For 17 films that contain antimony we calculated the electron affinity, ionisation energy and minimum direct gap with PBE, using GPAW 26.7.0 with local orbitals. The results are collected in the table below.

```
crystal             crystal structure                    film  electron affinity (eV)  ionisation energy (eV)  minimum direct gap (eV)
BiSb(010)                      P2_1/m                  11.2 Å                    4.08                    4.27                    0.190
AlInSbP(11-20)                    R3m                   6.4 Å                    4.61                    4.82                    0.209
GaIn2Sb3(100)                   I-4m2                   6.9 Å                    4.18                    4.42                    0.372
Ga5Sb4As(100)                    Imm2                   6.5 Å                    4.33                    4.55                    0.410
In6BiSb3As2(11-20)                  –  7 Å, As at the surface                    4.19                    4.58                    0.498
In6BiSb3P2(11-20)                   –   7 Å, P at the surface                    4.25                    4.67                    0.504
Ga2BiSb(11-20)                    R3m                   9.0 Å                    3.75                    4.12                    0.517
In2SbP(11-20)                     R3m                   6.7 Å                    4.29                    4.76                    0.668
Ga5Sb2As3(100)                     C2                  18.8 Å                    3.53                    4.24                    0.713
In2Sb2Te5Se(010)                   Cm                   6.4 Å                    4.11                    4.79                    0.794
ZnSnSb2(110)                    I-42d                   4.5 Å                    4.08                    4.67                    0.796
CaZn2Sb2(10-11)                 P-3m1                   6.9 Å                    3.73                    4.32                    0.860
GaSb(110)                 zinc blende                   8.8 Å                    3.80                    4.39                    0.917
GaInSb2(11-20)                   P3m1                   9.1 Å                    3.63                    4.62                    1.052
GaAlSb2(11-20)                    R3m                   8.8 Å                    3.77                    4.55                    1.081
InSb3Te4Se2(010)                   Cm                   8.4 Å                    3.89                    4.94                    1.082
AlInSbN(11-20)                    R3m                   3.9 Å                    3.41                    4.99                    1.707
```

AlInSbN(11-20) shows the largest minimum direct gap (1.707 eV) and BiSb(010) the smallest (0.190 eV). The electron affinity broadly decreases as the minimum direct gap increases across the table. The comparison of InSb3Te4Se2(010) with Ga5Sb2As3(100) runs counter to this trend. Although InSb3Te4Se2(010) has the larger minimum direct gap of the two (1.082 eV against 0.713 eV), its electron affinity is larger (3.89 eV against 3.53 eV). In2SbP(11-20) and BiSb(010) likewise run against the trend, since In2SbP(11-20) has the larger minimum direct gap (0.668 eV against 0.190 eV) but a larger electron affinity (4.29 eV against 4.08 eV). The mean minimum direct gap is 0.427 eV for the 4 crystals that contain bismuth and 0.820 eV for those that do not.